Listed below are 16 crystals that contain phosphorus together with their band gap and mean nearest-neighbour distance. These values were obtained from calculations with MS2 performed in GPAW 26.7.0.

| crystal | band gap (eV) | mean nearest-neighbour distance (Å) |
|---|---|---|
| BP (NiAs type) | 0.0 | 2.163 |
| GaIn2BP4 (P-4m2) | 0.9 | 2.313 |
| GaAlP2 (I-42d) | 2.0 | 2.370 |
| Rh2P (antifluorite) | 0.0 | 2.388 |
| Al2AsP (P3m1) | 2.1 | 2.397 |
| AlGaAsP (Pmm2) | 1.6 | 2.401 |
| CdAsP (I2_12_12_1) | 0.8 | 2.422 |
| Ga2InAsP2 (P3m1) | 0.6 | 2.437 |
| Al2GaInAs3P (Pm) | 1.5 | 2.444 |
| AlIn3P4 (P-43m) | 1.7 | 2.448 |
| AlGaIn2As2P2 (Fmm2) | 1.2 | 2.455 |
| GaP (NiAs type) | 0.0 | 2.569 |
| GaP (WC type) | 0.0 | 2.594 |
| NaLi2P (Heusler) | 1.9 | 2.682 |
| Na2InAuP2 (P-4m2) | 0.0 | 2.772 |
| YP (CsCl type) | 0.0 | 3.002 |

For these crystals, the band gap was not a useful guide to the mean nearest-neighbour distance, as the two showed no clear relation. Among these crystals, BP had the smallest mean nearest-neighbour distance (2.163 Å) and YP the largest (3.002 Å).